Computed mean nearest-neighbour distance, density and formation energy for crystals of three elements

This entry records the mean nearest-neighbour distance, density and formation energy of 10 crystals of three elements. The values came from PBE+D3 calculations run in GPAW.

```
crystal                    mean nearest-neighbour distance (Å)  density (g/cm³)  formation energy (eV/atom)
Zn4SeS3 (P-43m)                                           2.35              4.5                      -0.844
GeSeS (C2/m)                                              2.46              4.7                      -0.226
GaInS3 (R32)                                              2.49              4.6                      -0.634
Mg3ZnS4 (P4/mmm)                                          2.56              3.2                      -1.319
AlGaTe2 (P3m1)                                            2.59              4.7                      -0.367
AlInSe3 (R32)                                             2.60              5.4                      -0.646
Cd2HgTe3 (P3m1)                                           2.82              6.5                      -0.319
Li2GaPb (P4/mmm)                                          2.89              6.5                      -0.288
Li2SnPb (P4/mmm)                                          3.00              6.8                      -0.327
CsSnI3 (cubic perovskite)                                 3.37              4.3                      -1.253
```

The highest density in the table was found for Li2SnPb, at 6.8 g/cm³. The lowest density was that of Mg3ZnS4, at 3.2 g/cm³. A higher formation energy tended to go with a higher density in this table. Against this tendency, the density of GeSeS (4.7 g/cm³) was lower than that of Li2SnPb (6.8 g/cm³), even though GeSeS had the higher formation energy (-0.226 eV/atom against -0.327 eV/atom). The mean density was 4.2 g/cm³ among the 4 crystals that contain sulfur and 5.7 g/cm³ among the rest.